# Young's modulus, Poisson's ratio, longitudinal speed of sound and maximum zone-centre phonon frequency without LO shift for crystals of space group Pmm2

The following values are calculated, not measured: Young's modulus, Poisson's ratio, longitudinal speed of sound and maximum zone-centre phonon frequency without LO shift for 10 crystals of space group Pmm2, obtained with MACE-MPA-0 in MACE 0.3.16.

| crystal | Young's modulus (GPa) | Poisson's ratio | longitudinal speed of sound (km/s) | max. phonon at Γ, no LO shift (cm⁻¹) |
|---|---|---|---|---|
| ZrTi2VSi8 | 230.63 | 0.209 | 7.66 | 422.19 |
| BaSn2PbO6 | 182.54 | 0.244 | 5.29 | 622.40 |
| KLaSn2O6 | 207.53 | 0.266 | 6.46 | 704.49 |
| CaTi2PbO6 | 106.76 | 0.272 | 5.03 | 771.99 |
| FeCo2Ni4Au | 223.20 | 0.302 | 5.38 | 240.32 |
| GaIn3Sb4 | 50.52 | 0.304 | 3.56 | 191.16 |
| TaNb3N4 | 396.77 | 0.307 | 7.48 | 516.44 |
| Ca2ScNbO6 | 92.97 | 0.314 | 5.90 | 763.84 |
| Ti2NbCo8Cu | 194.54 | 0.338 | 6.06 | 358.01 |
| Ni2AgAu | 119.20 | 0.347 | 3.97 | 205.85 |

Crystals with a higher Young's modulus tend to have a higher longitudinal speed of sound as well, although the trend is not strict. One departure from the trend: BaSn2PbO6 has a higher Young's modulus than Ca2ScNbO6 (182.54 GPa versus 92.97 GPa), while its longitudinal speed of sound is lower (5.29 km/s versus 5.90 km/s). FeCo2Ni4Au and Ti2NbCo8Cu do not follow the tendency either. For FeCo2Ni4Au the Young's modulus is higher (223.20 GPa, as opposed to 194.54 GPa for Ti2NbCo8Cu), whereas its longitudinal speed of sound is lower, 5.38 km/s compared with 6.06 km/s. The Young's modulus ranges from 50.52 GPa for GaIn3Sb4 to 396.77 GPa for TaNb3N4.

Whether each of these crystals can be synthesised is not something these calculations reveal, and some of them exist only on paper.